For 10 crystals of space group Cm, the table gives the density of states near the Fermi level, density and formation energy. These values come from calculations with PBEsol, carried out in the unnamed plane-wave code.

| crystal | DOS within 0.2 eV of the Fermi level (states/eV per atom) | density (g/cm³) | formation energy (eV/atom) |
|---|---|---|---|
| HfTi | 1.04 | 9.8 | 0.04 |
| TaWN2 | 0.54 | 13.4 | −0.52 |
| NiCu2Ag | 0.52 | 9.8 | 0.13 |
| AlIn4Sb2N3 | 0.25 | 6.5 | −0.09 |
| Si5Ge3C2 | 0.12 | 4.0 | 0.22 |
| TiW2CN2 | 0.12 | 12.7 | −0.88 |
| TaW2SiGe5 | 0.32 | 11.6 | −0.16 |
| SiSnC8 | 0.09 | 5.0 | 0.74 |
| TaW2Si3Ge3 | 0.25 | 10.9 | −0.28 |
| Mn2Fe2Co | 1.48 | 9.2 | 0.02 |

The formation energy and the density tend to run against each other. Where the formation energy is higher, the density is mostly lower. The tendency does not always hold. For NiCu2Ag the formation energy is 0.13 eV/atom, for AlIn4Sb2N3 it is −0.09 eV/atom. The density of NiCu2Ag is 9.8 g/cm³, which is higher than the 6.5 g/cm³ of AlIn4Sb2N3. The mean density is 12.2 g/cm³ for the 4 crystals that contain tungsten and 7.4 g/cm³ for all the others.